# The formation energy and band gap of some crystals that contain oxygen

For 10 crystals that contain oxygen, we worked out the formation energy and band gap. The method was PBE, and the program was CP2K. The table shows the values. The column with the mean atomic mass needs no calculation. The formula is enough to find it. Some of these crystals exist only on paper. The calculations do not show whether all of them can be made.

| crystal | mean atomic mass (u) | formation energy (eV/atom) | band gap (eV) |
|---|---|---|---|
| LaYO3 (P-3m1) | 55.16 | -3.39 | 4.014 |
| LaLu2ScO6 (P3m1) | 62.98 | -3.35 | 3.503 |
| BaHf2PbO6 (P4/mmm) | 79.75 | -3.02 | 3.419 |
| Rb3NbO8 (I-42m) | 39.78 | -1.39 | 2.792 |
| Mg2ZrHfO6 (I4/m) | 41.43 | -2.83 | 2.012 |
| HfSiSn2O8 (C2/m) | 47.67 | -2.17 | 1.987 |
| Ba2TiPbO6 (P4/mmm) | 62.57 | -2.33 | 0.000 |
| BaSrW2O6 (P4/mmm) | 68.86 | -2.40 | 0.000 |
| HfWO5 (Amm2) | 63.19 | -2.68 | 0.000 |
| W2MoS6O3 (Cmmm) | 58.67 | -0.75 | 0.000 |

The formation energy and the band gap tend to move in opposite directions. A crystal with a higher formation energy usually has a smaller band gap. The trend does not hold for Rb3NbO8 and HfWO5. Rb3NbO8 has a formation energy of -1.39 eV/atom and HfWO5 one of -2.68 eV/atom. Still, the band gap of Rb3NbO8 is larger: 2.792 eV against 0.000 eV. We split the table into two groups. The 3 crystals that contain tungsten have a mean band gap of 0.000 eV. The others average 2.532 eV.